This section reports the mean nearest-neighbour distance, formation energy and band gap of 14 crystals that contain oxygen. The values were calculated with VASP 6.6.1, using PBEsol. Mean atomic masses were derived from the formulas and are not outputs of the calculations.

```
crystal,structure,mean nearest-neighbour distance (Å),formation energy (eV/atom),band gap (eV),mean atomic mass (u)
Ca2ZrHfO6,I4/m,2.14,-3.4062,3.90,44.6
ZrTi2O6,C222,1.82,-3.0921,3.69,31.4
NbV3O8,Cmmm,1.93,-2.5519,0.00,31.1
HfV2WO8,Pmmm,1.96,-2.5392,0.00,49.4
SrNbNO2,P4mm,2.06,-2.3951,1.03,45.3
ZrNbSnPbO6,Imm2,2.08,-2.2877,0.00,60.6
Ca2MnCoO6,P4/mmm,2.00,-2.0610,0.00,29.0
NbRuW2O8,Cmmm,1.97,-2.0397,0.00,57.5
CaWPb2O6,Fm-3m,2.15,-1.9897,2.32,73.4
BaSrO4,Amm2,1.84,-1.9089,2.33,48.2
Li2CdGeO4,Pmn2_1,1.87,-1.8362,2.48,32.9
GeSn3O8,Pmm2,1.98,-1.7401,0.80,46.4
MgCdGe2O4,R3m,2.03,-1.3364,0.35,43.2
LiMg2Cd3O8,R3m,2.05,-1.1303,0.00,37.2
```

No clear relation between formation energy and band gap is apparent in this table. A mean band gap of 2.53 eV is obtained for the 3 crystals that contain zirconium, compared with 0.85 eV for the others. Measured band gaps are usually larger than those calculated with PBEsol. No statement on the synthesis of these crystals is implied by the calculations, and a number of them are hypothetical.